A comparison of volume per atom, density and band gap in crystals of three elements

The table below lists the volume per atom, density and band gap of 18 crystals of three elements, calculated with r2SCAN+D4 in the unnamed code.

<table>
<tr><th>crystal</th><th>volume per atom (Å³)</th><th>density (g/cm³)</th><th>band gap (eV)</th></tr>
<tr><td>MgSiO3 (Cmcm)</td><td>8.06</td><td>4.14</td><td>6.12</td></tr>
<tr><td>AlGa3O6 (Cm)</td><td>10.08</td><td>5.47</td><td>3.53</td></tr>
<tr><td>MgZnF4 (I4_1md)</td><td>11.12</td><td>4.12</td><td>5.54</td></tr>
<tr><td>GaCuO2 (P3m1)</td><td>11.76</td><td>5.84</td><td>0.00</td></tr>
<tr><td>Al2In3N5 (I-4m2)</td><td>13.21</td><td>5.89</td><td>0.87</td></tr>
<tr><td>TeH3C4 (P2_1/c)</td><td>13.56</td><td>2.73</td><td>2.14</td></tr>
<tr><td>KClO3 (R3m)</td><td>15.77</td><td>2.58</td><td>5.48</td></tr>
<tr><td>Cu3AsSe4 (P-43m)</td><td>21.15</td><td>5.71</td><td>0.00</td></tr>
<tr><td>Ga2AsP (P3m1)</td><td>21.21</td><td>4.80</td><td>1.22</td></tr>
<tr><td>CdZnS2 (P-4m2)</td><td>22.06</td><td>4.55</td><td>1.96</td></tr>
<tr><td>GaAlAs2 (P-4m2)</td><td>22.58</td><td>4.53</td><td>1.50</td></tr>
<tr><td>Ag3SI (R3)</td><td>23.15</td><td>6.92</td><td>0.98</td></tr>
<tr><td>Al2SeS (P-6m2)</td><td>23.51</td><td>2.91</td><td>1.61</td></tr>
<tr><td>Ga3InAs4 (P-43m)</td><td>23.84</td><td>5.43</td><td>0.64</td></tr>
<tr><td>In2AsP (I-42d)</td><td>26.81</td><td>5.20</td><td>0.60</td></tr>
<tr><td>Al3InSe4 (P1)</td><td>26.97</td><td>3.94</td><td>1.65</td></tr>
<tr><td>In2SeS (R3m)</td><td>28.21</td><td>5.01</td><td>1.02</td></tr>
<tr><td>Bi2Te2S (R-3m)</td><td>32.16</td><td>7.28</td><td>0.65</td></tr>
</table>

In the majority of cases, the crystals of larger band gap are those of lower density. An exception is AlGa3O6. Its band gap (3.53 eV) is larger than that of GaAlAs2 (1.50 eV), yet its density, 5.47 g/cm³, is higher than the 4.53 g/cm³ of GaAlAs2. The comparison of MgSiO3 with TeH3C4 gives a further exception. With 6.12 eV, the band gap of MgSiO3 is larger than the 2.14 eV of TeH3C4, whereas the density of MgSiO3, at 4.14 g/cm³, is higher than that of TeH3C4, at 2.73 g/cm³. The 4 crystals that contain oxygen have a mean band gap of 3.78 eV, compared with 1.46 eV for the remaining ones.